## Comparing outward shift of the neighbours and maximum shift of a host atom across point defects in crystals that contain tellurium

The table below gives the outward shift of the neighbours and maximum shift of a host atom for 16 point defects in crystals that contain tellurium. All numbers come from PET-OMat-S calculations run in UPET 0.3.1.

| crystal | crystal structure | defect | mean outward shift of neighbours (Å) | max. shift of a host atom (Å) |
|---|---|---|---|---|
| Hg2TeS | P6_3mc | S vacancy, cell of 31 atoms | -0.1 | 2.063 |
| Bi2Sb2Te3Se3 | – | Sb vacancy (next to 1 Se and 5 Te), sheet, cell of 19 atoms | 0.1 | 1.747 |
| Cd2TeSe | P-4m2 | Te vacancy, +2% biaxial strain in the (001) plane, cell of 31 atoms | -0.1 | 0.844 |
| GaTe | – | Te-on-Ga antisite, sheet, cell of 36 atoms | 0.3 | 0.795 |
| KInTe2 | I4/mcm | K-on-In antisite, cell of 32 atoms | 0.5 | 0.527 |
| CdSnTe2 | Cmmm | Sn-on-Te antisite (site 4 of 4), cell of 24 atoms | -0.1 | 0.482 |
| ZrMoTe8 | P422 | Mo vacancy, cell of 39 atoms | -0.1 | 0.310 |
| Mg3CdTe3Se | Pmm2 | Mg vacancy (next to 4 Te), cell of 31 atoms | -0.2 | 0.281 |
| PtTe2 | CdI2 type | Te-on-Pt antisite, cell of 27 atoms | 0.3 | 0.279 |
| Pb2TeSe | C2/m | Se-on-Pb antisite (site 1 of 2), cell of 36 atoms | 0.0 | 0.269 |
| MgHgTe2 | R3m | Te-on-Hg antisite, cell of 28 atoms | 0.2 | 0.262 |
| K2Te | antifluorite | K vacancy, cell of 23 atoms | 0.1 | 0.205 |
| Zn3TeSeS | P3m1 | Zn-on-Te antisite, cell of 24 atoms | -0.1 | 0.143 |
| SnPbTeS | R3m | S vacancy, cell of 27 atoms | 0.0 | 0.123 |
| SnPbTe2 | R-3m | Te-on-Pb antisite, cell of 28 atoms | 0.0 | 0.088 |
| BiSbTe3 | – | Te-on-Sb antisite, sheet, cell of 20 atoms | 0.0 | 0.056 |

The S vacancy in Hg2TeS has a maximum shift of a host atom of 2.063 Å. This is the largest maximum shift of a host atom in the table. The Te-on-Sb antisite in BiSbTe3 has the smallest maximum shift of a host atom, at 0.056 Å. The maximum shift of a host atom does not show a clear connection to the outward shift of the neighbours here. The Mg vacancy in Mg3CdTe3Se and the Te-on-Pt antisite in PtTe2 have nearly the same maximum shift of a host atom, 0.281 Å and 0.279 Å. Their outward shift of the neighbours, however, is clearly different: -0.2 Å against 0.3 Å.